For 9 tellurium vacancies in crystals that contain tellurium, the density of states near the Fermi level and outward shift of the neighbours were calculated with PBEsol in the unnamed code and are given in the table.

| crystal | crystal structure | defect | DOS within 0.4 eV of the Fermi level (states/eV per atom) | mean outward shift of neighbours (Å) |
|---|---|---|---|---|
| CuBiTeO | P4/nmm | Te vacancy, cell of 31 atoms | 0.1 | −0.3 |
| SnSb2Te2S2 | R-3m | Te vacancy, cell of 27 atoms | 0.4 | −0.1 |
| Ag3BiTe4 | C2/m | Te vacancy (next to 4 Ag and 2 Bi), cell of 23 atoms | 0.4 | 0.0 |
| LiTa2AgTe6 | C2/m | Te vacancy (next to 2 Li, 3 Ta and 7 Te), cell of 29 atoms | 0.3 | 0.1 |
| Mg4CdTe4Se | R-3m | Te vacancy (next to 3 Cd and 3 Mg), cell of 29 atoms | 0.1 | 0.1 |
| PdTe2 | CdI2 type | Te vacancy, cell of 26 atoms | 0.5 | 0.1 |
| CoTe2 | Pnnm | Te vacancy, cell of 23 atoms | 0.6 | 0.2 |
| LaTe3 | – | Te vacancy (4-fold site), sheet, cell of 31 atoms | 0.6 | 0.3 |
| TiZnTe4 | P2/m | Te vacancy (4-fold site), cell of 23 atoms | 0.5 | 0.3 |

The outward shift of the neighbours mostly increases along with the density of states near the Fermi level. An exception is the Te vacancy in SnSb2Te2S2: its density of states near the Fermi level is higher than that of the Te vacancy in Mg4CdTe4Se (0.4 states/eV per atom against 0.1 states/eV per atom), yet its outward shift of the neighbours is smaller (−0.1 Å against 0.1 Å).